The table lists 14 crystals that contain oxygen. For each, it gives the Young's modulus, elastic constant C12 and elastic constant C11. The values were calculated with PET-OMAD-S+D3(BJ) in UPET 0.3.1.

| crystal | Young's modulus (GPa) | C12 (GPa) | C11 (GPa) |
|---|---|---|---|
| ZnO (wurtzite) | 100.55 | 130.3 | 199.18 |
| GeO2 (rutile) | 323.73 | 198.9 | 285.23 |
| ZrO2 (P4_2/nmc) | 236.95 | 212.6 | 376.43 |
| GaWBiO6 (P312) | 160.43 | 123.6 | 264.28 |
| Si3GeO8 (R-3) | 510.99 | 163.0 | 559.29 |
| SrSnO3 (cubic perovskite) | 239.53 | 78.4 | 319.79 |
| GeO2 (P4_2/mnm) | 312.24 | 206.4 | 278.09 |
| NaTaO3 (P4/mbm) | 269.61 | 83.6 | 235.40 |
| GaBiSeO6 (P312) | 180.06 | 133.9 | 282.19 |
| Li2BiSbO6 (R3) | 82.91 | 90.0 | 202.93 |
| GaBiTeO6 (P312) | 163.07 | 123.1 | 257.32 |
| GeSn3O8 (R-3) | 289.05 | 161.0 | 388.57 |
| HfO2 (P4_2/nmc) | 227.86 | 226.9 | 396.12 |
| Na2O (Pn-3m) | 43.59 | 32.6 | 41.55 |

The highest elastic constant C12 belonged to HfO2. It came to 226.9 GPa. The lowest belonged to Na2O, at 32.6 GPa. A higher elastic constant C11 generally went with a higher elastic constant C12. This was a tendency, not a strict rule. Compare SrSnO3 with ZnO. The elastic constant C11 of SrSnO3 was 319.79 GPa, that of ZnO was 199.18 GPa. The elastic constant C12 came to 78.4 GPa and 130.3 GPa. So the elastic constant C12 of SrSnO3 was lower, against the tendency. Another case went against the trend. We compared Si3GeO8 with ZrO2. The elastic constant C11 was higher for Si3GeO8 (559.29 GPa against 376.43 GPa). The elastic constant C12 of Si3GeO8 was lower than that of ZrO2, though (163.0 GPa against 212.6 GPa). The 4 crystals that contain germanium had a mean elastic constant C12 of 182.3 GPa. The others averaged 123.5 GPa.